This table collects calculated maximum gap near the Fermi level and defect formation energy for 10 point defects in crystals that contain arsenic. The calculations were carried out in VASP with r2SCAN.

\begin{tabular}{lrrrr}
\hline
crystal & crystal structure & defect & max. gap near the Fermi level (eV) & defect formation energy (eV) \\
\hline
AlGaIn2As4 & R3m & Ga-on-Al antisite, cell of 32 atoms & 0.355 & 0.373 \\
Al2In2Sb3As & Pm & Al-on-In antisite (site 4 of 4), cell of 32 atoms & 0.583 & -0.159 \\
Al4GaSb2As3 & Imm2 & As-on-Al antisite (next to 2 As and 2 Sb), cell of 30 atoms & 0.653 & 2.103 \\
In2AsP & P-4m2 & P vacancy, cell of 31 atoms & 0.743 & 3.041 \\
AlIn4AsP4 & R3m & Li interstitial, cell of 31 atoms & 1.123 & 0.273 \\
BiAsO4 & P2\_1/c & H interstitial, cell of 25 atoms & 1.534 & 0.910 \\
Al2AsP & P-4m2 & As-on-P antisite, cell of 32 atoms & 1.590 & 0.220 \\
Al5As3P2 & R3m & O interstitial, cell of 41 atoms & 1.601 & -2.094 \\
BAsO4 & I-4 & O vacancy, cell of 29 atoms & 3.904 & 2.584 \\
LuAsO4 & I4\_1/amd & Lu vacancy, cell of 47 atoms & 4.383 & 17.398 \\
\hline
\end{tabular}

The defect formation energy ranges from -2.094 eV for the O interstitial in Al5As3P2 up to 17.398 eV for the Lu vacancy in LuAsO4. I could not find a clear connection between the maximum gap near the Fermi level and the defect formation energy in these results. In these results the defects are neutral, and the energies correspond to atoms being exchanged with the pure elements.